**Oxygen interstitials in crystals that contain phosphorus: defect formation energy and maximum shift of a host atom**

The defect formation energy and maximum shift of a host atom of 21 oxygen interstitials in crystals that contain phosphorus are given below. Each value is a calculated result. The calculations used MACE-MPA-0 in MACE 0.3.16.

| crystal | crystal structure | defect | defect formation energy (eV) | max. shift of a host atom (Å) |
|---|---|---|---|---|
| GaInSbP | P3m1 | O interstitial, cell of 37 atoms | −2.580 | 0.44 |
| InPt5P | P4/mmm | O interstitial, cell of 29 atoms | 1.205 | 0.47 |
| B3P2N | Imm2 | O interstitial, cell of 31 atoms | −0.333 | 0.53 |
| Hf3P2 | Pnma | O interstitial, cell of 41 atoms | −4.441 | 0.18 |
| Al2PN | R-3m | O interstitial, cell of 29 atoms | −2.580 | 0.69 |
| NbP | WC type | O interstitial, cell of 37 atoms | −0.254 | 0.14 |
| Ga3As2P | P3m1 | O interstitial, −0.75% biaxial strain in the (0001) plane, cell of 25 atoms | −1.548 | 0.44 |
| AlGaIn2P4 | P-42m | O interstitial, cell of 33 atoms | −2.238 | 0.48 |
| Al2Ga3As4P | R3m | O interstitial, cell of 31 atoms | −2.355 | 0.50 |
| NbPO5 | P4/nmm | O interstitial, cell of 29 atoms | 1.371 | 0.71 |
| AlIn2AsP2 | Cm | O interstitial, cell of 37 atoms | −2.358 | 0.50 |
| Al2GaBP3N | Amm2 | O interstitial, cell of 33 atoms | −2.643 | 0.57 |
| GaIn3P4 | P-43m | O interstitial, cell of 33 atoms | −1.604 | 0.46 |
| BaPtP | P2_13 | O interstitial, cell of 25 atoms | −2.929 | 0.09 |
| Ir2P | antifluorite | O interstitial, cell of 25 atoms | 2.447 | 0.07 |
| Al3As2P | P3m1 | O interstitial, cell of 37 atoms | −2.183 | 0.47 |
| Ga2InP3 | I-4m2 | O interstitial, cell of 31 atoms | −1.548 | 0.51 |
| Ga6AsP5 | P3m1 | O interstitial, cell of 37 atoms | −1.374 | 0.51 |
| Ta2BP | R-3m | O interstitial, cell of 29 atoms | −0.376 | 0.16 |
| Al3SbAsP | P3m1 | O interstitial, cell of 25 atoms | −2.463 | 0.51 |
| B6PN5 | P31m | O interstitial, cell of 37 atoms | 1.749 | 0.65 |

The defect formation energy ranges from −4.441 eV to 2.447 eV. The low end is the O interstitial in Hf3P2. The high end is the O interstitial in Ir2P. Knowing the defect formation energy does not help to predict the maximum shift of a host atom for these crystals. Split the table by whether the crystals contain aluminium. The 7 that do have a mean defect formation energy of −2.403 eV. The rest have −0.730 eV. Defects are taken as neutral. The reference for exchanged atoms is the pure elements.